### Work function and density of states near the Fermi level of films with (001) faces that contain copper

The table below lists the work function and density of states near the Fermi level of 10 films with (001) faces that contain copper, as calculated with PBEsol in GPAW. A prior relaxation with PBE provided the crystal structures on which these calculations are based.

```
crystal       crystal structure                     film  work function (eV)  DOS within 0.2 eV of the Fermi level (states/eV per atom)
Cu3AuPt(001)                  –  13 Å, Au at the surface                5.13                                                       0.44
CuSe2(001)                 Pnnm                    9.5 Å                5.13                                                       0.59
Cu2Ru(001)               I4/mmm                   17.5 Å                4.83                                                       0.93
Cu(001)                     fcc                   10.9 Å                4.61                                                       0.34
Cu2Sb(001)                    –  12 Å, Sb at the surface                4.61                                                       0.40
Cu4SbAs(001)                  –  12 Å, As at the surface                4.57                                                       0.45
Cu5Au(001)                 P2/m                   12.8 Å                4.55                                                       0.28
Cu4GeSb(001)                  –  12 Å, Ge at the surface                4.51                                                       0.31
Zn2Cu3(001)                Immm                   20.0 Å                4.50                                                       0.29
CuS(001)                   Cmcm                   21.9 Å                3.19                                                       0.25
```

The highest density of states near the Fermi level in this set belongs to Cu2Ru(001) (0.93 states/eV per atom), and the lowest density of states near the Fermi level belongs to CuS(001) (0.25 states/eV per atom). For most pairs of crystals in the table, the one whose density of states near the Fermi level is higher also has the larger work function. One exception is Cu2Ru(001) compared with Cu3AuPt(001). Although the density of states near the Fermi level of Cu2Ru(001) is higher, at 0.93 states/eV per atom against 0.44 states/eV per atom, its work function of 4.83 eV is smaller than the 5.13 eV of Cu3AuPt(001).